Calculations with PBE, carried out in CP2K 2026.2, give the densities of states near the Fermi level of the 18 crystals of space group C2 listed below. Before these calculations, all structures were relaxed with PBEsol. Unlike the other columns, the mean atomic mass is not calculated but follows directly from the formula.

| crystal | mean atomic mass (u) | DOS within 0.2 eV of the Fermi level (states/eV per atom) |
|---|---|---|
| NiAuSn6Bi2 | 138.6 | 0.454 |
| ZrTiSi3Ge | 49.3 | 0.348 |
| NbNiSi2Ge2 | 58.8 | 0.689 |
| CuAuSn6Bi2 | 139.1 | 0.453 |
| TiMoSi2Ge2 | 57.5 | 0.450 |
| HfTiSi2Ge2 | 71.3 | 0.336 |
| TaSiGe | 93.9 | 0.389 |
| Nb2WCN2 | 68.3 | 0.119 |
| Fe3Ni3C2 | 46.0 | 0.717 |
| In4AgAuSn4 | 123.9 | 0.426 |
| TiTaSi2Ge2 | 71.7 | 0.283 |
| TiNbSi2Ge2 | 57.0 | 0.277 |
| NbW2CN2 | 83.4 | 0.301 |
| TiMoSi3Ge | 50.1 | 0.410 |
| TiNbSi3Ge | 49.6 | 0.259 |
| ZrTiSi2Ge2 | 56.8 | 0.346 |
| AuPtSn6Bi2 | 152.2 | 0.416 |
| CrSiPb | 95.8 | 0.681 |

Among these crystals, the highest density of states near the Fermi level belongs to Fe3Ni3C2 (0.717 states/eV per atom) and the lowest density of states near the Fermi level to Nb2WCN2 (0.119 states/eV per atom). Comparing mean atomic mass with density of states near the Fermi level across the table reveals no clear pattern. Taken on their own, the 3 crystals that contain nickel give a mean density of states near the Fermi level of 0.620 states/eV per atom, against 0.366 states/eV per atom for the rest.